### Computed work function and density of states near the Fermi level for a set of films that contain tungsten

Listed below are the work function and density of states near the Fermi level of 11 films that contain tungsten, each computed at the rev-vdW-DF2 level with CP2K. All crystal structures had been relaxed with PBE before these calculations.

| crystal | crystal structure | film | work function (eV) | DOS within 0.2 eV of the Fermi level (states/eV per atom) |
|---|---|---|---|---|
| WP2(010) | Cmc2_1 | 22.4 Å | 5.1 | 0.29 |
| WMoSi4(110) | Cmme | 5.9 Å | 5.0 | 0.44 |
| WMoSi2Ge2(110) | C2/m | 12.2 Å | 5.1 | 0.47 |
| NbWSi4(100) | C2/m | 12.1 Å | 4.4 | 0.50 |
| TiWSi4(110) | F222 | 4.1 Å | 4.4 | 0.61 |
| WSiGe(110) | I4mm | 11.5 Å | 4.6 | 0.62 |
| TaWMo(11-20) | P3m1 | 11.3 Å | 5.0 | 0.67 |
| NbW2Mo(010) | Imm2 | 9.1 Å | 4.8 | 0.71 |
| TaW2N3(11-20) | P-6m2 | 4.4 Å | 4.4 | 0.72 |
| PtW(001) | Pmma | 19.9 Å | 5.4 | 0.72 |
| TiW2(010) | Cmmm | 6.7 Å | 4.8 | 1.16 |

Among these crystals, the density of states near the Fermi level reached its maximum of 1.16 states/eV per atom for TiW2(010) and its minimum of 0.29 states/eV per atom for WP2(010). Within this table, the density of states near the Fermi level could not be predicted from the work function.